Computed band gap and ionisation energy across films that contain hafnium

Calculations with HSE06@PBE in GPAW provided the band gap and ionisation energy of 11 films that contain hafnium, which are summarized in the table below. These calculations start from structures that had previously been relaxed with PBE.

```
crystal         crystal structure    film  band gap (eV)  ionisation energy (eV)
Ba2HfO4(001)               I4/mmm  20.4 Å            4.1                     4.9
MgHfN2(110)                 I-42d   6.9 Å            2.2                     4.6
HfO2(100)                P4_2/mnm   9.7 Å            6.0                     9.0
HfGeTe4(110)               Cmc2_1   3.8 Å            2.0                     5.4
SrHfCO(11-20)                 R3m   3.4 Å            1.3                     3.3
MgHf2O5(010)                 Cmcm  10.4 Å            5.2                     8.4
ZrHfO4(110)                I4_1/a   7.2 Å            5.5                     7.2
Li2HfF6(11-20)              P-31m   5.0 Å            9.2                    10.3
Hf2S3O(001)                  P2_1  19.7 Å            2.4                     5.7
Y2HfO5(001)                  Cmcm  10.9 Å            4.5                     5.6
HfSnO4(100)                  Cmmm  13.7 Å            3.0                     8.7
```

Among these crystals, Li2HfF6(11-20) has the highest ionisation energy (10.3 eV), while SrHfCO(11-20) has the lowest (3.3 eV). The band gap and the ionisation energy tend to rise together: a larger band gap usually comes with a higher ionisation energy. An exception is found in Ba2HfO4(001) and Hf2S3O(001). The band gap is 4.1 eV for Ba2HfO4(001) and 2.4 eV for Hf2S3O(001), so Ba2HfO4(001) has the larger band gap, while its ionisation energy, 4.9 eV, is lower than that of Hf2S3O(001), 5.7 eV. The same kind of deviation is seen between ZrHfO4(110) and HfSnO4(100). The band gap of ZrHfO4(110) is larger than that of HfSnO4(100) (5.5 eV and 3.0 eV), and yet the ionisation energy of ZrHfO4(110) is lower, at 7.2 eV against 8.7 eV.